# Density, band gap and mean nearest-neighbour distance of crystals that contain fluorine: calculated values

The following table presents the density, band gap and mean nearest-neighbour distance of 8 crystals that contain fluorine, as calculated with rev-vdW-DF2 using CP2K 2026.2.

```
crystal	structure	density (g/cm³)	band gap (eV)	mean nearest-neighbour distance (Å)
NaBiF6	Fm-3m	3.5	2.18	2.0878
NaPF6	Fm-3m	2.3	6.82	1.7197
HfF4	P2/c	7.1	6.46	2.1006
K2PbClF6	Fm-3m	3.3	0.00	2.4238
NaSbF6	Fm-3m	2.8	4.19	1.9908
SrSiS2F2	Pmn2_1	3.0	2.16	2.0197
NaAsF6	Fm-3m	2.6	4.54	1.8426
Cs2AlAgF6	Fm-3m	5.1	3.46	2.1677
```

Crystals with a larger mean nearest-neighbour distance generally have a higher density as well, although the relation is not strict. A counterexample is provided by K2PbClF6 and HfF4. With a mean nearest-neighbour distance of 2.4238 Å, K2PbClF6 exceeds the 2.1006 Å of HfF4 in this respect, yet its density is lower: 3.3 g/cm³, as opposed to 7.1 g/cm³ for HfF4. A comparison of averages gives a mean density of 2.8 g/cm³ for the 4 crystals that contain sodium, against 4.6 g/cm³ for all other entries.